This table covers 13 crystals of space group I-4. It shows band gap, density and formation energy. These were computed with WC, using GPAW 26.7.0.

| crystal | band gap (eV) | density (g/cm³) | formation energy (eV/atom) |
|---|---|---|---|
| Al4Sb2AsP | 1.082 | 3.78 | -0.3149 |
| GaInCdSiAs4 | 0.209 | 5.28 | -0.1718 |
| Ga4Sb2AsP | 0.414 | 5.23 | -0.2200 |
| CdCuAgSiSe4 | 0.213 | 5.56 | -0.3345 |
| BPO4 | 7.340 | 2.73 | -2.3371 |
| In4Sb2AsP | 0.000 | 5.54 | -0.1318 |
| In2AgAuS4 | 0.000 | 5.78 | -0.3630 |
| ZnCdSn2Sb4 | 0.000 | 5.79 | -0.0053 |
| BNO4 | 6.524 | 3.06 | -0.8186 |
| BSbO4 | 2.859 | 4.11 | -1.6647 |
| BeCdSi2As4 | 1.030 | 4.67 | -0.1170 |
| Ga5As4P | 0.584 | 5.01 | -0.3231 |
| Be2GeSnAs4 | 0.563 | 5.07 | -0.1624 |

Consider Al4Sb2AsP 1.082 eV, Ga4Sb2AsP 0.414 eV, In4Sb2AsP 0.000 eV. Here the band gap decreases with each step down the group. As a rule, a higher density comes with a smaller band gap. The rule is not strict. The tendency does not hold for CdCuAgSiSe4 and GaInCdSiAs4. The density is 5.56 g/cm³ for CdCuAgSiSe4 and 5.28 g/cm³ for GaInCdSiAs4. The band gap is 0.213 eV for CdCuAgSiSe4 and 0.209 eV for GaInCdSiAs4, so larger for CdCuAgSiSe4.